**Crystals that contain niobium: calculated formation energy, density and mean nearest-neighbour distance**

This memo covers 15 crystals that contain niobium. Their formation energy, density and mean nearest-neighbour distance come from r2SCAN calculations run in VASP and are given in the table that follows. Unlike the other columns, the mean atomic mass needs no calculation, since the formula alone determines it.

\begin{tabular}{lrrrr}
\hline
crystal & formation energy (eV/atom) & density (g/cm³) & mean atomic mass (u) & mean nearest-neighbour distance (Å) \\
\hline
NbCo2Ag (Pm-3m) & 0.2503 & 9.587 & 80 & 2.55 \\
NbCo2 (cubic Laves) & -0.0023 & 9.434 & 70 & 2.49 \\
Ti3NbMo4 (P4/mmm) & -0.0490 & 8.056 & 78 & 2.75 \\
NbMo3 (R-3m) & -0.0788 & 9.779 & 95 & 2.76 \\
ZrNbSiGe (Pmm2) & -0.4072 & 6.777 & 71 & 2.66 \\
TaNbP2 (P-6) & -0.5079 & 7.721 & 84 & 2.44 \\
Nb3W3C2N4 (Cm) & -0.6639 & 12.042 & 76 & 2.17 \\
HfTa6NbC4 (Cm) & -0.7194 & 13.773 & 117 & 2.20 \\
Hf2Ti3NbC6 (C2/m) & -1.0252 & 8.284 & 55 & 2.21 \\
TaNbN (P31m) & -1.0654 & 11.894 & 96 & 2.15 \\
HfTiNbN3 (P-3m1) & -1.7111 & 9.416 & 60 & 2.18 \\
LiNbSO (C2/m) & -1.9243 & 4.659 & 37 & 2.19 \\
TaNbO5 (Cmmm) & -2.8614 & 4.451 & 51 & 1.91 \\
Sr2LaNbO6 (P4/mmm) & -2.9785 & 5.180 & 50 & 2.26 \\
Sc6TaNbO14 (C2) & -3.5647 & 4.948 & 35 & 2.02 \\
\hline
\end{tabular}

The highest density in the table belongs to HfTa6NbC4, and the lowest density belongs to TaNbO5. In most rows, a higher density is paired with a higher mean atomic mass. Treat this as a tendency, not a rule.

A counterexample: NbCo2 (density 9.434 g/cm³, mean atomic mass 70 u) and TaNbP2 (density 7.721 g/cm³, mean atomic mass 84 u). The density of NbCo2 is higher, yet its mean atomic mass is lower. The heavier atoms of TaNbP2 would by themselves raise its density relative to NbCo2. This is outweighed by the room they take up: 18.05 Å³ per atom for TaNbP2, 12.37 Å³ for NbCo2. That is why TaNbP2 ends up less dense. The 4 crystals that contain oxygen have a mean density of 4.809 g/cm³. The others average 9.706 g/cm³. Calculations of this kind do not tell us whether all of these crystals can be made, and some of them exist only on paper.